The following table gives calculated values of mean nearest-neighbour distance and energy above the bulk for 8 sheets that contain chlorine. All values were obtained with rev-vdW-DF2 in Quantum ESPRESSO 7.5.

| crystal | form | mean nearest-neighbour distance (Å) | energy above the bulk (J/m²) |
|---|---|---|---|
| In2SbCl | 3 layers | 2.88 | -0.37 |
| CaCl2 | single layer | 2.74 | 0.17 |
| TiPbCl6 | single layer | 2.42 | 0.19 |
| CdCl2 | 2 layers | 2.66 | 0.20 |
| MgCl2 | 2 layers | 2.51 | 0.20 |
| YCl | 2 layers | 2.77 | 0.23 |
| GaCCl | single layer | 2.01 | 0.26 |
| Ge2NCl | single layer | 2.15 | 0.29 |

The mean nearest-neighbour distance and the energy above the bulk move in opposite directions in most cases, though not in every pair of crystals. YCl departs from this tendency. Its mean nearest-neighbour distance is larger than that of TiPbCl6 (2.77 Å against 2.42 Å), yet its energy above the bulk is higher (0.23 J/m² against 0.19 J/m²). Within this set, the largest mean nearest-neighbour distance belongs to In2SbCl (2.88 Å), while the smallest mean nearest-neighbour distance is found for GaCCl (2.01 Å).